Calculated density of states near the Fermi level, defect formation energy and outward shift of the neighbours of point defects in crystals that contain niobium

The values in the table are not measured but calculated: density of states near the Fermi level, defect formation energy and outward shift of the neighbours for 6 point defects in crystals that contain niobium, obtained with PBEsol in the unnamed plane-wave code.

| crystal | crystal structure | defect | DOS within 0.4 eV of the Fermi level (states/eV per atom) | defect formation energy (eV) | mean outward shift of neighbours (Å) |
|---|---|---|---|---|---|
| Ta5NbC3 | Cm | Ta vacancy (site 2 of 5), cell of 35 atoms | 0.43 | 5.6 | 0.05 |
| Nb4WMo5 | P4/mmm | Nb-on-W antisite, cell of 40 atoms | 0.61 | −0.2 | 0.01 |
| TaNb3Se8 | P2/m | Se vacancy (site 4 of 4), cell of 23 atoms | 0.64 | 3.1 | 0.30 |
| TaNb3V2C6 | C2/m | V-on-Nb antisite (site 1 of 2), cell of 36 atoms | 0.43 | 0.4 | −0.05 |
| NbS2 | – | Nb-on-S antisite, sheet, cell of 36 atoms | 0.58 | 5.9 | 0.07 |
| ZrTiNbN3 | Imm2 | Ti-on-Zr antisite, cell of 30 atoms | 0.41 | 0.0 | −0.06 |

On the whole, a larger outward shift of the neighbours goes with a higher density of states near the Fermi level in this table. Check the Ta vacancy in Ta5NbC3 and the Nb-on-W antisite in Nb4WMo5 for yourself. The Ta vacancy in Ta5NbC3 has the larger outward shift of the neighbours (0.05 Å, against 0.01 Å for the Nb-on-W antisite in Nb4WMo5), yet its density of states near the Fermi level (0.43 states/eV per atom) is lower than that of the Nb-on-W antisite in Nb4WMo5 (0.61 states/eV per atom). Looking down the outward shift of the neighbours column, the largest value belongs to the Se vacancy in TaNb3Se8 (0.30 Å) and the smallest to the Ti-on-Zr antisite in ZrTiNbN3 (−0.06 Å). Each defect is neutral, and its energy is taken relative to the pure elements with which atoms are exchanged.